The table below lists the elastic constant C11, formation energy and elastic constant C33 of 9 crystals that contain oxygen, all of which were calculated with PBEsol in the unnamed plane-wave code.

| crystal | C11 (GPa) | formation energy (eV/atom) | C33 (GPa) |
|---|---|---|---|
| SrCaTa2O6 (P4/mmm) | 425 | -2.8999 | 421 |
| TaAlO4 (I4_1/amd) | 487 | -2.8975 | 469 |
| LiTaO3 (R3c) | 231 | -2.7639 | 271 |
| LiTiO2 (R-3m) | 331 | -2.7097 | 240 |
| Sr2MnSiO6 (P-3m1) | 185 | -2.6044 | 332 |
| YAuO2 (R-3m) | 177 | -2.2673 | 291 |
| GaInO3 (P6_3/mmc) | 279 | -1.7933 | 279 |
| Cs6Br3ClO (R-3c) | 20 | -1.7272 | 26 |
| ZnO (P4_2/mnm) | 154 | -1.4372 | 232 |

As the elastic constant C11 becomes higher, the formation energy generally becomes lower, though a few crystals may depart from this pattern. Against this trend, GaInO3 combines a higher elastic constant C11 than Sr2MnSiO6 (279 GPa versus 185 GPa) with a formation energy that is higher (-1.7933 eV/atom versus -2.6044 eV/atom). Among these crystals, ZnO has the highest formation energy, at -1.4372 eV/atom, while SrCaTa2O6 has the lowest, at -2.8999 eV/atom.